We calculated the density of states near the Fermi level and Fermi velocity of 8 crystals that contain titanium. The method was optB86b-vdW, and the program was VASP 6.6.1. All calculations start from structures that r2SCAN had already relaxed. The mean atomic mass in the table comes from the formula alone. No calculation was needed for it.

```
crystal,structure,DOS within 0.2 eV of the Fermi level (states/eV per atom),mean Fermi velocity (×10⁵ m/s),mean atomic mass (u)
TiPt,P4/nmm,1.120,3.2,121
TiPd,P4/nmm,1.071,2.6,77
TiHg,P4/nmm,1.025,2.9,124
TiInNi2,Heusler,0.887,2.8,70
TiRu,Imma,0.791,3.9,74
TiAu,P4/nmm,0.540,4.2,122
TiN,P6_3/mmc,0.491,4.8,31
ZrTiN2,P4/mmm,0.424,7.2,42
```

There is an inverse tendency between density of states near the Fermi level and Fermi velocity. Crystals with a higher density of states near the Fermi level mostly show a lower Fermi velocity. The trend does not hold for TiPt and TiInNi2. TiPt has a higher density of states near the Fermi level than TiInNi2 (1.120 states/eV per atom and 0.887 states/eV per atom). Its Fermi velocity of 3.2 ×10⁵ m/s is still higher than the 2.8 ×10⁵ m/s of TiInNi2. Of all crystals listed, ZrTiN2 has the highest Fermi velocity (7.2 ×10⁵ m/s). TiPd has the lowest Fermi velocity (2.6 ×10⁵ m/s).